We calculated volume per atom and band gap for 9 crystals of space group C2/m. The method was HSE06 and the program was the unnamed code. The results are collected in the table below. The mean atomic mass is not a calculated result. It follows directly from the formula of each crystal.

```
crystal       volume per atom (Å³)  band gap (eV)  mean atomic mass (u)
Sn5PbTe6                    32.541          0.378                 130.5
Ba5SeS4                     33.598          3.005                  89.4
Sn5PbS6                     24.685          0.000                  82.8
Ba2YTaO6                    15.001          5.106                  64.1
Na7Ag2P3                    37.069          0.984                  39.1
Al2GaInCu4O8                11.144          2.726                  38.8
Sc2O3                       12.000          5.591                  27.6
Y2C3N6                      12.748          3.606                  27.1
Ca3V2O8                     13.102          5.165                  26.9
```

Of all the crystals here, Na7Ag2P3 has the largest volume per atom, with 37.069 Å³. The smallest volume per atom is found for Al2GaInCu4O8, with 11.144 Å³. On the whole, a higher mean atomic mass goes with a larger volume per atom in this table. A few crystals may not follow this. The tendency does not hold everywhere. Take Al2GaInCu4O8 and Ca3V2O8. The mean atomic mass of Al2GaInCu4O8 is 38.8 u and that of Ca3V2O8 is 26.9 u, so Al2GaInCu4O8 has the higher mean atomic mass. Even so, the volume per atom of Al2GaInCu4O8 is smaller than that of Ca3V2O8, 11.144 Å³ compared with 13.102 Å³. The same kind of exception appears for Sn5PbTe6 and Na7Ag2P3. Although Sn5PbTe6 has the higher mean atomic mass of the two (130.5 u against 39.1 u), its volume per atom of 32.541 Å³ is smaller than that of Na7Ag2P3, which is 37.069 Å³. Of the crystals in the table, 4 contain oxygen. These have a mean volume per atom of 12.812 Å³. The other crystals have a mean of 28.128 Å³. Na7Ag2P3 and Al2GaInCu4O8 have nearly the same mean atomic mass, 39.1 u and 38.8 u. Their values of volume per atom, however, differ clearly: 37.069 Å³ against 11.144 Å³.